Calculated volume per atom and minimum direct gap of crystals of three elements

Using VASP, the volume per atom and minimum direct gap were calculated at the r2SCAN level for 15 crystals of three elements, and the values are summarised in the following table. Mean atomic masses were computed from the chemical formulae and do not depend on the calculations.

```
crystal   structure  mean atomic mass (u)  volume per atom (Å³)  minimum direct gap (eV)
K2PdBr4      P4/mmm                  72.0                 34.02                    1.426
In5As3P2         C2                  86.1                 27.33                    0.452
Zn2CdSe3       P3m1                  80.0                 24.70                    1.310
Ga3AlAs4      I-42m                  67.0                 22.78                    1.326
CdGeP2        I-42d                  61.7                 22.47                    1.237
MgTiS3           Cm                  33.7                 20.01                    0.314
CuAg7O4        R-3m                  73.6                 17.12                    0.258
CaCu2S2      I4/mmm                  46.3                 16.71                    1.414
Sc2SeO2      I4/mmm                  40.2                 14.85                    2.493
V2Cd2O7        C2/m                  39.9                 14.18                    3.036
YTaO4          P2_1                  55.6                 11.89                    3.772
Mg2NF         P-3m1                  20.4                 11.61                    0.749
AlNO4        P3_121                  17.5                  9.84                    6.486
Al2BN3        I-4m2                  17.8                  8.83                    3.843
Li2TiO3        C2/c                  18.3                  8.58                    2.956
```

At 34.02 Å³, the volume per atom of K2PdBr4 is the largest in the set. The smallest value, 8.58 Å³, belongs to Li2TiO3. In general, the volume per atom tends to be larger where the mean atomic mass is higher. The comparison of YTaO4 with MgTiS3 runs counter to this trend. Although YTaO4 has the higher mean atomic mass of the two (55.6 u against 33.7 u), its volume per atom is smaller (11.89 Å³ against 20.01 Å³). Another departure from the tendency concerns Zn2CdSe3 and K2PdBr4, with mean atomic mass values of 80.0 u and 72.0 u and volume per atom values of 24.70 Å³ and 34.02 Å³, respectively, so that the higher mean atomic mass is here accompanied by the smaller volume per atom. Crystals that contain nitrogen, of which there are 3, show a mean volume per atom of 10.09 Å³, against 19.55 Å³ for the rest of the table.